In this table you will find 15 crystals that contain lanthanum. I computed their minimum direct gap, density and volume per atom with PBE, running VASP 6.6.1. As a rule, PBE overestimates volumes a little, so the densities it gives are a little low. I should add that calculations of this kind cannot show whether every crystal here can be made. Some exist only on paper.

| crystal | structure | minimum direct gap (eV) | density (g/cm³) | volume per atom (Å³) |
|---|---|---|---|---|
| LaAl2BiO6 | I-42m | 2.58 | 7.5 | 11.08 |
| La2ZnNiO6 | R-3 | 1.00 | 7.0 | 11.89 |
| La3ScAl2O9 | P4/mmm | 2.97 | 6.1 | 11.92 |
| SrLiLaTi3O9 | P3m1 | 2.34 | 4.8 | 12.10 |
| CsLaTi2O6 | P4/mmm | 1.71 | 6.0 | 12.86 |
| CaLa2TiO6 | R-3 | 3.27 | 5.5 | 13.95 |
| La2ScInO6 | P4/mmm | 2.65 | 6.3 | 14.04 |
| LaSc2BiO6 | P-3m1 | 2.17 | 5.9 | 15.14 |
| LaGaBi2O6 | R3 | 2.52 | 7.8 | 15.30 |
| LaF3 | P6_3/m | 6.53 | 4.8 | 16.81 |
| KLaO2 | R-3m | 3.87 | 4.6 | 18.98 |
| LaTa2AlS8 | C2 | 1.01 | 4.6 | 23.35 |
| LaGaSe3 | R3c | 2.05 | 4.6 | 32.51 |
| Cs2NaLaCl6 | Fm-3m | 4.72 | 3.1 | 34.61 |
| LaAs | zinc blende | 1.44 | 4.5 | 39.44 |

On the whole, crystals with a higher density have a smaller volume per atom, though the rule is not strict. Compare LaGaBi2O6 and SrLiLaTi3O9. The density is 7.8 g/cm³ for LaGaBi2O6 and 4.8 g/cm³ for SrLiLaTi3O9, the volume per atom 15.30 Å³ and 12.10 Å³. Here the crystal with the higher density has the larger volume per atom, contrary to the trend.

Density is mass over volume per atom, so LaGaBi2O6 can be denser than SrLiLaTi3O9 with more room per atom only because its atoms are heavier, at 72.26 u against 34.74 u. Of the crystals in the table, LaAs has the largest volume per atom (39.44 Å³) and LaAl2BiO6 the smallest (11.08 Å³).